### Results for crystals of space group Fmm2: band gap, density, Young's modulus and Poisson's ratio

This table gives the band gap, density, Young's modulus and Poisson's ratio of 14 crystals of space group Fmm2 as calculated with r2SCAN in the unnamed plane-wave code.

```
crystal       band gap (eV)  density (g/cm³)  Young's modulus (GPa)  Poisson's ratio
Sc2Ag2TeSe3           1.561              4.8                  23.15            0.420
TiZnCu2Se2S2          0.582              4.7                  59.09            0.371
Ga2Ag2TeSe3           0.147              5.7                  47.32            0.353
ZnCu2PbSe2S2          0.000              5.8                  60.86            0.342
ZnCd3Te2Se2           0.990              5.6                  45.48            0.342
GaIn3Sb2As2           0.000              5.6                  69.93            0.275
AlGaIn2As2P2          1.186              4.6                  99.25            0.268
Si3Sn                 0.289              3.4                 102.04            0.262
Si9GeSn2              0.369              3.3                 108.62            0.258
Si9Ge2Sn              0.355              3.1                 115.92            0.254
Si3Ge                 0.321              3.0                 124.09            0.250
Al2Ga2AsP3            1.734              3.6                 130.14            0.245
BaCuGe3               0.000              6.6                 101.80            0.243
Al2Ga2As3P            1.614              4.2                 119.66            0.243
```

Crystals with a higher Poisson's ratio tend to have a lower Young's modulus. Compare Si9Ge2Sn with BaCuGe3: although Si9Ge2Sn has the higher Poisson's ratio, 0.254 as opposed to 0.243, its Young's modulus (115.92 GPa) is higher than that of BaCuGe3 (101.80 GPa). The 5 crystals that contain selenium have a mean Poisson's ratio of 0.366, the others one of 0.255.

The calculations describe each crystal as given, but they do not tell whether all of them can be made. Some of them exist only on paper.